Table: distance to the site's neighbours and substitution energy for point defects in crystals that contain iodine

The table below lists the distance to the site's neighbours and substitution energy of 11 point defects in crystals that contain iodine, all calculated with MACE-MPA-0 in MACE.

| crystal | crystal structure | defect | mean distance to neighbours (Å) | substitution energy (eV) |
|---|---|---|---|---|
| MgCdPI | P3m1 | S-doped, −1% biaxial strain in the (0001) plane, cell of 36 atoms | 2.589 | −1.33 |
| Sc8P3I3 | C2/m | Te-doped, cell of 28 atoms | 2.870 | −0.81 |
| RbI | rock salt | Br-doped, cell of 32 atoms | 3.612 | −0.46 |
| Al2GePbI2 | – | Sn-doped, sheet, cell of 24 atoms | 2.983 | −0.06 |
| BiSeI | Pnma | Sb-doped, cell of 24 atoms | 2.965 | 0.31 |
| Sr2H3I | P-3m1 | Te-doped, cell of 24 atoms | 3.769 | 0.57 |
| Hf2IBrN2 | – | S-doped, sheet, cell of 24 atoms | 2.849 | 0.83 |
| YCI | – | Te-doped, sheet, cell of 24 atoms | 3.027 | 0.97 |
| Y2C2IBr | – | Se-doped, sheet, cell of 24 atoms | 2.811 | 0.97 |
| LiI | NiAs type | Se-doped, cell of 48 atoms | 2.569 | 1.15 |
| PbIF | – | Au-doped, sheet, cell of 24 atoms | 2.890 | 1.87 |

We see no clear connection between the substitution energy and the distance to the site's neighbours here. In terms of distance to the site's neighbours, Se-doped LiI sits at the low end with 2.569 Å and Te-doped Sr2H3I at the high end with 3.769 Å. These are neutral defects, with energies given for exchange of atoms with the pure elements.